This log entry collects the Fermi velocity and net spin moment per atom of 10 crystals of two elements, calculated at the revTPSS level in VASP 6.6.1. Relaxation of the structures was done separately, with PBEsol, ahead of these runs. The column for mean atomic mass is fixed by each formula and was not calculated.

```
crystal  structure  mean Fermi velocity (×10⁵ m/s)  net moment per atom (μB)  mean atomic mass (u)
MnAs     NiAs type                             3.6                       1.4                 64.93
AlCo          P3m1                             2.4                       0.6                 42.96
NiO      rock salt                             2.4                       1.0                 37.35
FePd3         R-3m                             3.9                       1.0                 93.78
FeCo          Cmme                             3.2                       2.2                 57.39
CoAg3         Imm2                             3.8                       0.5                 95.64
CoAg          Cmmm                             4.2                       0.9                 83.40
Mn3Ga       I4/mmm                             3.1                       0.4                 58.63
VCo2     CdI2 type                             2.5                       0.6                 56.27
CoCu3         Imm2                             2.9                       0.3                 62.39
```

Of all entries, FeCo comes out with the largest net spin moment per atom (2.2 μB) and CoCu3 with the smallest net spin moment per atom (0.3 μB). No clear relation between Fermi velocity and net spin moment per atom shows up in this table.